For 10 point defects in crystals that contain caesium, the maximum gap near the Fermi level and maximum atomic spin moment listed in the table are results of calculations carried out with VASP 6.6.1 at the HSE06 level. Before these calculations, all structures were relaxed using PBE.

| crystal | crystal structure | defect | max. gap near the Fermi level (eV) | max. spin moment of an atom (μB) |
|---|---|---|---|---|
| Cs2Rb2PCl | R-3m | Se-doped, cell of 24 atoms | 0.335 | 0.136 |
| Cs2O | R-3m | Cs vacancy, cell of 35 atoms | 0.969 | 0.453 |
| CsTlBrCl | P4mm | Cd-doped, cell of 32 atoms | 1.374 | 0.348 |
| CsCu2I3 | Cmcm | I vacancy (4-fold site), cell of 23 atoms | 1.787 | 0.073 |
| Cs6ZnCdBr10 | I-42m | Cs interstitial, cell of 37 atoms | 2.704 | 0.269 |
| CsCl | rock salt | Te-doped, cell of 32 atoms | 2.842 | 0.468 |
| CsAlBr4 | Pnma | Br interstitial, cell of 25 atoms | 2.903 | 0.495 |
| CsPb2Br5 | I4/mcm | Ba-doped, cell of 32 atoms | 3.474 | 0.314 |
| CsCdF3 | R-3m | Ca-doped, +3% biaxial strain in the (111) plane, cell of 40 atoms | 4.548 | 0.053 |
| Cs2Rb2BrCl3 | Pmm2 | Cs vacancy (site 2 of 2), +0.8% biaxial strain in the (100) plane, cell of 31 atoms | 5.496 | 0.113 |

At one end of the range of maximum gaps near the Fermi level stands the Cs vacancy in Cs2Rb2BrCl3 with 5.496 eV, at the other Se-doped Cs2Rb2PCl with 0.335 eV. Within this table, the maximum gap near the Fermi level and the maximum atomic spin moment show no clear relation to each other.